Below are the mean nearest-neighbour distance and layer spacing of 11 sheets that contain selenium, each obtained from a rev-vdW-DF2 calculation in VASP 6.6.1.

```
crystal                                  form  mean nearest-neighbour distance (Å)  layer spacing (Å)
B2SeC                                4 layers                                1.745               5.93
ZrSeS                                3 layers                                2.608               6.00
Mn2TeSe                              3 layers                                2.423               6.10
W3Se2S4                              2 layers                                2.443               6.36
Zn3SiSe                              2 layers                                2.467               6.93
HgPbSe2                              3 layers                                2.733               8.04
GaIn3Se4                             2 layers                                2.596               8.29
AlInTeSe                             2 layers                                2.662               8.62
GeBiSbSe4    turned 180°, Se over a deeper Se                                2.807              13.34
GeBi2Te2Se2                          2 layers                                2.944              13.64
AlGe2SbSe5                           2 layers                                2.729              15.95
```

Range of the mean nearest-neighbour distance: from 1.745 Å for B2SeC to 2.944 Å for GeBi2Te2Se2. In most cases, the layer spacing is larger where the mean nearest-neighbour distance is larger. One case against the trend: for ZrSeS the mean nearest-neighbour distance is 2.608 Å and the layer spacing is 6.00 Å, for W3Se2S4 the mean nearest-neighbour distance is 2.443 Å and the layer spacing is 6.36 Å. The larger mean nearest-neighbour distance here comes with the smaller layer spacing. Although HgPbSe2 and AlGe2SbSe5 are close in mean nearest-neighbour distance (2.733 Å and 2.729 Å), the layer spacing of HgPbSe2 is 8.04 Å and that of AlGe2SbSe5 is 15.95 Å.